Crystals that contain nickel: degree of spin polarisation near the Fermi level, Fermi velocity and maximum atomic spin moment from calculations

For 13 crystals that contain nickel we calculated the degree of spin polarisation near the Fermi level, Fermi velocity and maximum atomic spin moment with PBEsol in FLEUR MaX-R8.1, and the table collects the results. We took the structures as relaxed with LDA and did not relax them again.

```
crystal     structure  degree of spin polarisation (%)  mean Fermi velocity (×10⁵ m/s)  max. spin moment of an atom (μB)
DyNiSb   half-Heusler                            98.84                            0.24                               4.8
Fe2CoNi          Pmmm                            28.54                            2.28                               2.0
FeNiPt2        P4/mmm                            53.32                            3.49                               3.1
FeCo2Ni        P4/mmm                            40.43                            3.04                               2.5
Fe2CoNi        P4/mmm                            36.73                            2.40                               2.0
VNiSi    half-Heusler                            73.70                            1.52                               0.6
MnAl2Ni        P4/mmm                            28.09                            4.53                               2.0
CoNiC2         P4/mmm                            23.66                            4.08                               0.7
FeNi2Pt          Pmmm                            51.44                            2.72                               2.8
CoNi2Cu          Cmmm                            70.18                            2.36                               1.6
NiPt             R-3m                            62.05                            3.43                               0.8
ErNiSb   half-Heusler                            95.55                            0.36                               2.6
MnNiAg2        P4/mmm                            35.94                            3.91                               3.7
```

The Fermi velocity is highest for MnAl2Ni (4.53 ×10⁵ m/s) and lowest for DyNiSb (0.24 ×10⁵ m/s). In general, a higher degree of spin polarisation near the Fermi level comes with a lower Fermi velocity in this table, with some exceptions. One pair that breaks the pattern is FeNiPt2 and Fe2CoNi (Pmmm). The degree of spin polarisation near the Fermi level of FeNiPt2 is 53.32 % and that of Fe2CoNi (Pmmm) is 28.54 %, yet the Fermi velocity of FeNiPt2, 3.49 ×10⁵ m/s, is higher than the 2.28 ×10⁵ m/s of Fe2CoNi (Pmmm).